**Volume per atom and density in crystals that contain indium**

The table holds calculated volume per atom and density. It covers 12 crystals that contain indium. The calculations used revPBE in SIESTA.

| crystal | volume per atom (Å³) | density (g/cm³) |
|---|---|---|
| InMo (CsCl type) | 18.8 | 9.3 |
| InAg3O2 (Pmma) | 20.6 | 6.3 |
| AlGaIn2O6 (R3) | 11.3 | 6.2 |
| AlIn4Sb2N3 (R3m) | 21.1 | 6.1 |
| YScInN3 (I4mm) | 13.5 | 6.0 |
| AlGa2InO6 (R3) | 10.7 | 5.9 |
| Al2GaInO6 (Pm) | 11.4 | 4.9 |
| Al2GaInO6 (Cm) | 11.4 | 4.9 |
| InCuPI (I2_12_12_1) | 29.8 | 4.7 |
| NaInO (P4/mmm) | 18.5 | 4.6 |
| CuInS2 (I-42d) | 22.9 | 4.4 |
| Na3InO2 (Pmmm) | 18.9 | 3.2 |

The density ranges from 3.2 g/cm³ for Na3InO2 to 9.3 g/cm³ for InMo. No consistent relation between the density and the volume per atom appears in this set.

We use one relation throughout. Density in g/cm³ is 1.6605 times the mean atomic mass in u, divided by the volume per atom in Å³. The density is almost equal for InAg3O2 (6.3 g/cm³) and AlGaIn2O6 (6.2 g/cm³). The volume per atom is not: 20.6 Å³ against 11.3 Å³.